# Computed minimum optical phonon frequency and volume per atom of crystals of space group Cmmm that contain copper

This page collects 9 crystals of space group Cmmm that contain copper together with their minimum optical phonon frequency and volume per atom, which we calculated with EAM using LAMMPS. Note on the columns: the mean atomic mass follows from the formula alone and does not depend on the calculations.

```
crystal   min. optical phonon at Γ (cm⁻¹)  mean atomic mass (u)  volume per atom (Å³)
Cu5AgPt2                            49.11                101.97                  12.7
NiCu9Pt2                            58.21                 85.06                  11.7
CoCu2Ag                             64.69                 73.47                  13.3
CuPd3                               75.22                 95.70                  14.1
Fe2CoCu                             91.29                 58.54                  11.7
NiCu7                              105.88                 62.94                  11.7
CoNiCu2                            120.20                 61.18                  11.4
CoNi2Cu                            126.73                 59.97                  11.2
Al5Cu                              216.79                 33.08                  14.4
```

Crystals with a higher minimum optical phonon frequency mostly have a lower mean atomic mass, although the trend is not strict. The tendency does not hold for CoNiCu2 and Fe2CoCu. Although the minimum optical phonon frequency of CoNiCu2 is higher (120.20 cm⁻¹ against 91.29 cm⁻¹), its mean atomic mass is higher than that of Fe2CoCu (61.18 u against 58.54 u). Looking at the minimum optical phonon frequency, the values span from 49.11 cm⁻¹ for Cu5AgPt2 to 216.79 cm⁻¹ for Al5Cu.